For this table we took 15 crystals of four elements and ran SevenNet-0 calculations in SevenNet 0.13.0 to get their Poisson's ratio and formation energy.

```
crystal      structure  Poisson's ratio  formation energy (eV/atom)
GaIn5As2N4        P31m            0.366                      0.1225
HfTaSiC            R3m            0.324                     −0.7168
SrMnNiAs2        I-4m2            0.313                     −0.6332
In3SbAsN          P3m1            0.408                      0.1501
ScPb2SbO6        Fm-3m            0.283                     −1.8886
Y4BrCl3O4         I4mm            0.195                     −3.0772
ZnGaAgSe3           Cm            0.366                     −0.5291
ZrHfSnO6          P3m1            0.321                     −2.7533
AlGa2InO6           Cm            0.326                     −2.0726
Cs2LuTa2O8      P4/mmm            0.332                     −2.5184
Al6Ga2SbP7          Cm            0.322                     −0.5176
CdSiSbN           P3m1            0.405                      0.0545
AlIn3Tl2Sb6       C222            0.371                     −0.0594
HfNb2CN2          P3m1            0.360                     −1.0513
TaNb2Al7Co2         Cm            0.397                     −0.3209
```

The highest Poisson's ratio in the table belonged to In3SbAsN (0.408), and the lowest Poisson's ratio belonged to Y4BrCl3O4 (0.195). When we lined up Poisson's ratio against formation energy, the crystals with a higher Poisson's ratio mostly had a higher formation energy too, though not in every case. An exception we marked was Cs2LuTa2O8. Its Poisson's ratio of 0.332 was higher than the 0.313 of SrMnNiAs2, but its formation energy of −2.5184 eV/atom came out lower than the −0.6332 eV/atom of SrMnNiAs2. We grouped together the 5 crystals that contain oxygen. Their Poisson's ratio averaged 0.291, while the other crystals averaged 0.363.